# Lattice parameter a and Debye temperature calculated for crystals with the half-Heusler structure

Calculated values of the lattice parameter a and Debye temperature for 8 crystals with the half-Heusler structure are summarized below. The calculations used WC as implemented in GPAW.

```
crystal   a (Å)  elastic Debye temperature (K)
ScNiP    5.6222                          526.5
ZrCoP    5.6470                          492.9
HfNiGe   5.8036                          379.4
ScNiSb   6.0339                          409.1
HfNiSn   6.0469                          350.3
ScPdAs   6.0653                          317.3
ZrNiSn   6.0712                          393.6
TiInAu   6.2570                          264.4
```

The lattice parameter a ranges from 5.6222 Å for ScNiP to 6.2570 Å for TiInAu. In general, the lattice parameter a is smaller where the Debye temperature is higher, with some exceptions. Compared with HfNiSn, ZrNiSn has a higher Debye temperature (393.6 K versus 350.3 K) but a lattice parameter a that is larger (6.0712 Å versus 6.0469 Å), contrary to the general tendency.